For 6 crystals of space group P2/m we calculated effective electron mass and band gap with PW91, using FLEUR MaX-R8.1, and collected the results in the table. All structures used here come from a prior relaxation with PBEsol.

| crystal | electron mass (mₑ) | band gap (eV) |
|---|---|---|
| Y3Sc2InN6 | 0.264 | 0.575 |
| GaInAg2O4 | 0.310 | 0.399 |
| BaSrCa2F8 | 0.555 | 6.742 |
| Li2GaInO4 | 0.362 | 2.906 |
| Sc2AlInN4 | 0.518 | 1.442 |
| NaSbTeSe | 0.158 | 0.513 |

BaSrCa2F8 tops the table in effective electron mass with 0.555 mₑ, while NaSbTeSe comes last with 0.158 mₑ. There is a tendency for the effective electron mass to be larger in crystals whose band gap is larger. An exception appears with Y3Sc2InN6 (band gap 0.575 eV, effective electron mass 0.264 mₑ) and GaInAg2O4 (band gap 0.399 eV, effective electron mass 0.310 mₑ): the crystal with the larger band gap, Y3Sc2InN6, has the smaller effective electron mass.